# Calculated net spin moment per atom, density, volume per atom and formation energy for crystals of three elements

For 7 crystals of three elements, the net spin moment per atom, density, volume per atom and formation energy below were calculated with PBEsol in VASP.

```
crystal           net moment per atom (μB)  density (g/cm³)  volume per atom (Å³)  formation energy (eV/atom)
Mn3Co4Ni5 (Pmm2)                     1.002              9.2                 10.47                     -0.0089
TiCo8Mo3 (P3m1)                      0.120              9.6                 11.58                     -0.0940
Mn2Ni3Pt3 (Pmmm)                     1.126             14.2                 12.71                     -0.2383
MnCrAs2 (Pmc2_1)                     0.754              7.7                 13.80                     -0.2646
MnAlNi6 (P4/mmm)                     0.628              8.3                 10.82                     -0.2706
Cu2SnO4 (Pbam)                       0.271              6.7                 11.04                     -0.9619
SrMn7O12 (Im-3)                      1.339              5.5                  9.96                     -1.8864
```

As a rule, a higher formation energy goes with a higher density in this table. Compare Mn3Co4Ni5 and Mn2Ni3Pt3: the formation energy is -0.0089 eV/atom against -0.2383 eV/atom, the density 9.2 g/cm³ against 14.2 g/cm³, so Mn3Co4Ni5 combines a higher formation energy with a density that is lower. Mn2Ni3Pt3 has the highest density in the table (14.2 g/cm³), and SrMn7O12 has the lowest (5.5 g/cm³). The density averages 10.6 g/cm³ over the 3 crystals that contain nickel and 7.4 g/cm³ over all others.